The table below lists the lattice parameters a of 14 crystals with the cubic perovskite structure, calculated with revPBE in SIESTA. It should be kept in mind that the mean atomic mass follows from the formula and is therefore not an outcome of the calculations.

| crystal | mean atomic mass (u) | a (Å) |
|---|---|---|
| CaSiO3 | 23.2 | 3.64 |
| SnSiO3 | 39.0 | 3.74 |
| SrTiO3 | 36.7 | 3.96 |
| BaTiO3 | 46.6 | 4.05 |
| KNbO3 | 36.0 | 4.05 |
| SrNbO3 | 45.7 | 4.09 |
| LaScO3 | 46.4 | 4.10 |
| LaAgO3 | 59.0 | 4.14 |
| BaTaO3 | 73.3 | 4.14 |
| HfPbO3 | 86.7 | 4.19 |
| SrZrO3 | 45.4 | 4.20 |
| PbZrO3 | 69.3 | 4.22 |
| BaZrO3 | 55.3 | 4.25 |
| TiPbS3 | 70.2 | 4.82 |

The lattice parameter a and the mean atomic mass tend to increase together: crystals with a larger lattice parameter a mostly show a higher mean atomic mass. Compared with BaTaO3, BaZrO3 has the larger lattice parameter a (4.25 Å against 4.14 Å) and nevertheless the lower mean atomic mass (55.3 u against 73.3 u), contrary to the tendency.